Using SevenNet 0.13.0 with SevenNet-l3i5, we computed the mean nearest-neighbour distance and maximum zone-centre phonon frequency without LO shift of 9 crystals of space group Imm2. The results are listed in the table.

| crystal | mean nearest-neighbour distance (Å) | max. phonon at Γ, no LO shift (cm⁻¹) |
|---|---|---|
| ScAl2InO6 | 1.944 | 712.2 |
| LuScAl2O6 | 1.944 | 728.7 |
| SrCaTa2O6 | 2.131 | 679.5 |
| Sr2RuS2O2 | 2.316 | 686.3 |
| NiIr5Si3Ge3 | 2.406 | 394.0 |
| Ga3Sb2P | 2.489 | 311.0 |
| Ga3Bi2P | 2.534 | 307.6 |
| ZnCdHgSe3 | 2.600 | 187.0 |
| Ga4InSb5 | 2.697 | 184.2 |

- Of all the crystals in the table, LuScAl2O6 had the highest maximum zone-centre phonon frequency without LO shift (728.7 cm⁻¹), and Ga4InSb5 had the lowest maximum zone-centre phonon frequency without LO shift (184.2 cm⁻¹).
- I found that a higher maximum zone-centre phonon frequency without LO shift usually went together with a smaller mean nearest-neighbour distance.
- The trend was broken by Sr2RuS2O2 and SrCaTa2O6: although the maximum zone-centre phonon frequency without LO shift of Sr2RuS2O2 (686.3 cm⁻¹) was higher than that of SrCaTa2O6 (679.5 cm⁻¹), its mean nearest-neighbour distance (2.316 Å) was larger than that of SrCaTa2O6 (2.131 Å).
- Averaged over the 4 crystals that contain oxygen, the maximum zone-centre phonon frequency without LO shift was 701.7 cm⁻¹. For the other crystals it was 276.8 cm⁻¹.